## Young's modulus and transverse speed of sound for a set of crystals that contain vanadium

The following table summarises the Young's modulus and transverse speed of sound of 16 crystals that contain vanadium, each calculated with CHGNet 0.3.0 as implemented in the chgnet package.

<table>
<tr><th>crystal</th><th>structure</th><th>Young's modulus (GPa)</th><th>transverse speed of sound (km/s)</th></tr>
<tr><td>VFe</td><td>CsCl type</td><td>85</td><td>2.001</td></tr>
<tr><td>TaNbV2O8</td><td>P-1</td><td>143</td><td>2.950</td></tr>
<tr><td>NbVIr2O8</td><td>Immm</td><td>102</td><td>2.126</td></tr>
<tr><td>TiV3O8</td><td>P2/m</td><td>164</td><td>3.722</td></tr>
<tr><td>VMn</td><td>CsCl type</td><td>93</td><td>2.106</td></tr>
<tr><td>Sr3HfVO7</td><td>I4mm</td><td>152</td><td>3.147</td></tr>
<tr><td>TaNbVMoO8</td><td>Cmm2</td><td>123</td><td>2.688</td></tr>
<tr><td>VGaO4</td><td>Cmmm</td><td>168</td><td>3.579</td></tr>
<tr><td>HfV3O8</td><td>C2/m</td><td>178</td><td>3.347</td></tr>
<tr><td>MgVO3</td><td>cubic perovskite</td><td>124</td><td>3.465</td></tr>
<tr><td>VWO5</td><td>Pmn2_1</td><td>91</td><td>2.447</td></tr>
<tr><td>Ta3VO8</td><td>P2/m</td><td>96</td><td>2.054</td></tr>
<tr><td>VSn3O8</td><td>Immm</td><td>132</td><td>2.812</td></tr>
<tr><td>VRu</td><td>CsCl type</td><td>58</td><td>1.475</td></tr>
<tr><td>TiVO4</td><td>Pmmm</td><td>151</td><td>3.590</td></tr>
<tr><td>HfV3O8</td><td>P2/m</td><td>172</td><td>3.306</td></tr>
</table>

Among the crystals in the table, HfV3O8 (C2/m) has the highest Young's modulus (178 GPa) and VRu has the lowest Young's modulus (58 GPa). In most cases, a higher transverse speed of sound goes together with a higher Young's modulus. TiVO4 is an exception to this trend: its transverse speed of sound is higher than that of HfV3O8 (P2/m) (3.590 km/s against 3.306 km/s), yet its Young's modulus is lower (151 GPa against 172 GPa). The comparison of TiV3O8 with HfV3O8 (C2/m) gives a further counterexample. The transverse speed of sound is higher for TiV3O8 (3.722 km/s) than for HfV3O8 (C2/m) (3.347 km/s), while the Young's modulus is lower for TiV3O8 (164 GPa) than for HfV3O8 (C2/m) (178 GPa).